**Band gap and mean nearest-neighbour distance for a set of crystals that contain fluorine**

For 10 crystals that contain fluorine, the table gives the band gap and mean nearest-neighbour distance as obtained from PBEsol calculations carried out with Quantum ESPRESSO.

| crystal | structure | band gap (eV) | mean nearest-neighbour distance (Å) |
|---|---|---|---|
| NbPF | Cmmm | 0.0 | 2.271 |
| AgF | P6_3/mmc | 0.0 | 2.369 |
| Na2YSe2F | Cmmm | 1.2 | 2.564 |
| Pb2OF2 | Cmmm | 1.3 | 2.461 |
| LiZnF3 | cubic perovskite | 3.1 | 2.148 |
| SnPbF4 | C222_1 | 3.1 | 2.224 |
| Rb2CaZnF6 | P4/mmm | 4.7 | 2.249 |
| RbNaF2 | P4/mmm | 4.8 | 2.636 |
| Na4ClF3 | Pm-3m | 5.5 | 2.495 |
| RbNaBeF4 | P6_3 | 6.3 | 1.835 |

The mean nearest-neighbour distance ranges from 1.835 Å for RbNaBeF4 to 2.636 Å for RbNaF2. No clear trend links the band gap to the mean nearest-neighbour distance among the entries listed.

With PBEsol, calculated band gaps tend to come out smaller than those found in measurements. These results say nothing about whether all of the crystals can be made. A number of them exist only on paper.